We ran HSE06+BSE calculations in VASP for 10 crystals that contain nitrogen. The table shows the resulting refractive index at 589 nm with excitons, energy of the first bright exciton and exciton binding energy. The structures used here come from an earlier relaxation with HSE06, which is another method.

<table>
<tr><th>crystal</th><th>refractive index at 589 nm, with excitons</th><th>first bright exciton (eV)</th><th>binding energy of the lowest direct exciton (eV)</th></tr>
<tr><td>SrNbNO2 (P4mm)</td><td>2.29</td><td>3.10</td><td>0.4</td></tr>
<tr><td>ScN (zinc blende)</td><td>2.64</td><td>3.31</td><td>0.4</td></tr>
<tr><td>Li6Br3N (P-3m1)</td><td>2.19</td><td>2.68</td><td>0.5</td></tr>
<tr><td>Li6I3N (P-3m1)</td><td>2.41</td><td>2.77</td><td>0.5</td></tr>
<tr><td>BN (wurtzite)</td><td>2.20</td><td>9.41</td><td>0.6</td></tr>
<tr><td>Si5SnN8 (Pm)</td><td>2.10</td><td>4.13</td><td>0.7</td></tr>
<tr><td>ZnCN2 (I-42d)</td><td>1.98</td><td>4.48</td><td>0.8</td></tr>
<tr><td>AsNO (I2_12_12_1)</td><td>2.03</td><td>3.74</td><td>0.9</td></tr>
<tr><td>PNO (I2_12_12_1)</td><td>1.81</td><td>6.02</td><td>1.2</td></tr>
<tr><td>MgCN2 (I-42d)</td><td>1.78</td><td>4.48</td><td>1.4</td></tr>
</table>

As a rule, a larger exciton binding energy comes with a lower refractive index at 589 nm with excitons. There may be exceptions. Not all crystals follow it. Li6I3N has a larger exciton binding energy than SrNbNO2, 0.5 eV versus 0.4 eV. Its refractive index at 589 nm with excitons, however, is higher: 2.41 versus 2.29.